## Calculated mean nearest-neighbour distance and minimum direct gap for crystals that contain antimony

Using VASP and r2SCAN, the mean nearest-neighbour distance and minimum direct gap were calculated for 13 crystals that contain antimony. The results are tabulated below.

```
crystal,mean nearest-neighbour distance (Å),minimum direct gap (eV)
ScSbO4 (I-4),1.882,4.3
Ca2SbPO6 (Fm-3m),1.971,3.5
B7Sb3P4 (R3m),2.026,1.2
BaSb2O6 (P-31m),2.078,3.9
LaSc2SbO6 (R32),2.131,1.3
GaB2Sb3 (Imm2),2.341,0.7
Al2Ga2SbP3 (Pm),2.401,0.9
AlGaSbAs (R3m),2.512,0.8
CoSb3 (Im-3),2.525,0.4
AgSbSe2 (P3m1),2.616,0.7
BiSbSe3 (R3m),2.837,0.5
Bi3SbTe3Se3 (Cm),2.940,0.7
LiSbTe2 (P-3m1),3.047,1.1
```

Crystals with a larger mean nearest-neighbour distance tend to have a smaller minimum direct gap, although the trend is not without exceptions. LiSbTe2 and GaB2Sb3 run counter to this tendency. LiSbTe2 has the larger mean nearest-neighbour distance of the two, 3.047 Å against 2.341 Å, but a larger minimum direct gap, 1.1 eV against 0.7 eV.

The 4 crystals that contain oxygen have a mean minimum direct gap of 3.2 eV, compared with 0.8 eV for the others. The largest minimum direct gap in the table belongs to ScSbO4 (4.3 eV), and the smallest to CoSb3 (0.4 eV).